Values of net spin moment per atom and Fermi velocity in crystals of two elements

Below are calculated net spin moment per atom and Fermi velocity for 11 crystals of two elements. The values come from PW91 calculations run in FLEUR MaX-R8.1. All calculations start from structures previously relaxed with PBE. The mean atomic mass is not a result of the calculations. It follows from the formula.

| crystal | structure | net moment per atom (μB) | mean atomic mass (u) | mean Fermi velocity (×10⁵ m/s) |
|---|---|---|---|---|
| MnPt3 | Cu3Au type | 1.08 | 160.0 | 3.890 |
| Ni3Pt | Cu3Au type | 0.62 | 92.8 | 2.538 |
| FeTe | NiAs type | 0.94 | 91.7 | 2.733 |
| TmN | rock salt | 0.95 | 91.5 | 0.577 |
| CoRu2 | CdI2 type | 0.39 | 87.0 | 3.749 |
| NiPd | CsCl type | 0.52 | 82.6 | 2.894 |
| InFe3 | Cu3Au type | 1.77 | 70.6 | 2.938 |
| Fe3Pd | P-6m2 | 2.10 | 68.5 | 2.346 |
| FeSe | NiAs type | 1.17 | 67.4 | 2.764 |
| Co3Cu | R-3m | 1.21 | 60.1 | 3.010 |
| MnNi | P4/mmm | 2.19 | 56.8 | 3.343 |

The net spin moment per atom ranges from 0.39 μB for CoRu2 to 2.19 μB for MnNi. Mean atomic mass and net spin moment per atom mostly move in opposite directions in this set. MnPt3 has a higher mean atomic mass than CoRu2, 160.0 u against 87.0 u, but a larger net spin moment per atom, 1.08 μB against 0.39 μB. This runs against the trend.